The table lists the maximum zone-centre phonon frequency without LO shift, minimum optical phonon frequency and formation energy of 9 crystals of space group F-43m that contain cobalt, calculated with PBE in VASP.

```
crystal    max. phonon at Γ, no LO shift (cm⁻¹)  min. optical phonon at Γ (cm⁻¹)  formation energy (eV/atom)
GaCo4AuS8                                   421                            73.83                      -0.428
VMnAlCo                                     367                           226.75                      -0.404
MnAlCoSi                                    367                           238.76                      -0.444
TaMnAlCo                                    325                           199.02                      -0.403
NbMnAlCo                                    324                           216.12                      -0.357
AlCoCuIr                                    316                           155.15                      -0.260
AlCoAgIr                                    259                           129.57                       0.008
TiCoNiMo                                    230                           165.71                      -0.050
TiCoPtMo                                    227                           143.39                      -0.244
```

The formation energy tends to fall as the maximum zone-centre phonon frequency without LO shift rises across the table. The tendency does not hold for AlCoAgIr and TiCoPtMo. Although AlCoAgIr has a higher maximum zone-centre phonon frequency without LO shift, 259 cm⁻¹ against 227 cm⁻¹, its formation energy of 0.008 eV/atom is higher than the -0.244 eV/atom of TiCoPtMo.

Whether all of these crystals can be made is not shown by the calculations. Some exist only on paper.